Crystals of space group Amm2 that contain oxygen: calculated volume per atom, density and formation energy

The values in the table were obtained from MACE-MPA-0+D3(BJ) calculations in MACE and cover the volume per atom, density and formation energy of 9 crystals of space group Amm2 that contain oxygen.

| crystal | volume per atom (Å³) | density (g/cm³) | formation energy (eV/atom) |
|---|---|---|---|
| PbZrO3 | 14.954 | 7.693 | −2.64 |
| SrZr2PbO6 | 14.480 | 6.574 | −3.07 |
| CsScHf2O6 | 14.317 | 7.317 | −3.27 |
| RbScHf2O6 | 13.981 | 6.929 | −3.32 |
| KScHf2O6 | 13.810 | 6.457 | −3.34 |
| NaScHf2O6 | 13.622 | 6.350 | −3.30 |
| MgHfTiO5 | 12.401 | 5.535 | −3.35 |
| CaZr2PbO6 | 14.214 | 6.142 | −3.03 |
| MgZrTiO5 | 12.661 | 3.990 | −3.25 |

PbZrO3 gave the largest volume per atom of all the crystals listed (14.954 Å³), and MgHfTiO5 gave the smallest volume per atom (12.401 Å³). Across the table, the volume per atom was generally larger for crystals whose density was higher. Comparing KScHf2O6 with CaZr2PbO6 went against the tendency: the density of KScHf2O6 was higher (6.457 g/cm³ against 6.142 g/cm³), yet its volume per atom was smaller (13.810 Å³ against 14.214 Å³). Densities followed from a simple relation. The mean atomic mass in u was divided by the volume per atom in Å³, and the result was multiplied by 1.6605 to express it in g/cm³. Along the series NaScHf2O6 13.622 Å³, KScHf2O6 13.810 Å³, RbScHf2O6 13.981 Å³, CsScHf2O6 14.317 Å³, in which one element moved down its group while the rest stayed the same, every step raised the volume per atom. Averaged over the 3 crystals that contain lead, the volume per atom was 14.549 Å³. For the other crystals, the mean was 13.465 Å³.